### A computational survey of net spin moments per atom in crystals that contain sulfur

Using PBEsol within Quantum ESPRESSO 7.5, we calculated the net spin moments per atom of 11 crystals that contain sulfur. The results are collected in the table. Unlike the other columns, the mean atomic mass is determined by the formula alone and not by the calculations.

| crystal | structure | net moment per atom (μB) | mean atomic mass (u) |
|---|---|---|---|
| NaVS2 | C2/m | 0.00 | 34.5 |
| LiMnS2 | C2/m | 0.00 | 31.5 |
| MnZnS2 | Cm | 0.00 | 46.1 |
| YVSi2S2 | P4mm | 0.05 | 43.4 |
| MnCr2S4 | C2/m | 0.15 | 41.0 |
| FeCu6GeS8 | F-43m | 0.16 | 47.9 |
| CuSO4 | Cmcm | 0.16 | 26.6 |
| Mn3SO6 | R3 | 0.50 | 29.3 |
| CoSO4 | Cmcm | 0.50 | 25.8 |
| Cr2NiS4 | spinel | 0.60 | 41.6 |
| CrS2 | Fd-3m | 0.67 | 38.7 |

The present results reveal no clear association between net spin moment per atom and mean atomic mass. The 3 crystals that contain chromium have a mean net spin moment per atom of 0.47 μB, compared with 0.17 μB for the remaining entries.